Point defects in crystals that contain indium: substitution energy, change in volume per atom and distance to the site's neighbours

This section reports calculated substitution energy, change in volume per atom and distance to the site's neighbours for 15 point defects in crystals that contain indium. All values come from MACE-MPA-0+D3(BJ) calculations carried out in MACE 0.3.16.

| crystal | crystal structure | defect | substitution energy (eV) | change in volume (%) | mean distance to neighbours (Å) |
|---|---|---|---|---|---|
| Al3GaIn2N6 | P3m1 | Si-doped, cell of 36 atoms | 4.385 | 4.0 | 2.3534 |
| GaInAs2 | R3m | Pb-doped, cell of 28 atoms | 1.054 | 1.0 | 2.7134 |
| In3SbP2 | P3m1 | As-doped, cell of 24 atoms | −0.088 | 0.8 | 2.6675 |
| Ga3InSe3S | P3m1 | Zn-doped, cell of 32 atoms | 0.529 | 0.7 | 2.5222 |
| AlInO3 | R32 | Cd-doped, cell of 40 atoms | 1.901 | 0.6 | 2.2975 |
| GaIn7As8 | Pmm2 | Se-doped, cell of 32 atoms | −0.148 | 0.5 | 2.7004 |
| Al2In3As4N | R3m | Zn-doped, cell of 30 atoms | 0.794 | 0.4 | 2.4521 |
| Ga3InTeSe3 | P3m1 | Bi-doped, cell of 32 atoms | 1.125 | 0.0 | 2.6879 |
| Ga3InP4 | P-43m | Zn-doped, cell of 32 atoms | 0.198 | −0.1 | 2.3803 |
| GaInTe2 | P-6m2 | Hg-doped, cell of 32 atoms | 0.579 | −0.2 | 2.8525 |
| Ga3InS4 | P3m1 | Cl-doped, cell of 32 atoms | −0.430 | −0.3 | 2.6449 |
| Y2Sc3In2N7 | Imm2 | Zr-doped, cell of 28 atoms | −4.490 | −0.4 | 2.2705 |
| Ga2In2TeSe3 | P3m1 | S-doped, cell of 32 atoms | −0.129 | −0.7 | 2.5410 |
| In2SeS | R3m | Cl-doped, cell of 28 atoms | −0.738 | −0.7 | 2.6841 |
| GaInTeSe | Cm | Br-doped, cell of 32 atoms | −0.777 | −1.0 | 2.7664 |

There is a general tendency for the substitution energy to be higher where the change in volume per atom is larger, although the pattern is not strict. One departure from the trend involves As-doped In3SbP2 and Bi-doped Ga3InTeSe3. The change in volume per atom is 0.8 % for As-doped In3SbP2 and 0.0 % for Bi-doped Ga3InTeSe3, whereas the substitution energy is −0.088 eV and 1.125 eV respectively, so the substitution energy of As-doped In3SbP2 is lower despite its larger change in volume per atom.

The comparison of Se-doped GaIn7As8 with Hg-doped GaInTe2 gives a further counter-example. The change in volume per atom of Se-doped GaIn7As8 is larger (0.5 % versus −0.2 %), yet its substitution energy is lower, at −0.148 eV as opposed to 0.579 eV. Among the crystals that contain aluminium, 3 in all, the mean substitution energy comes to 2.360 eV, whereas the other entries give a mean of −0.276 eV. Each defect is neutral, and the energies given correspond to exchange of atoms with the pure elements.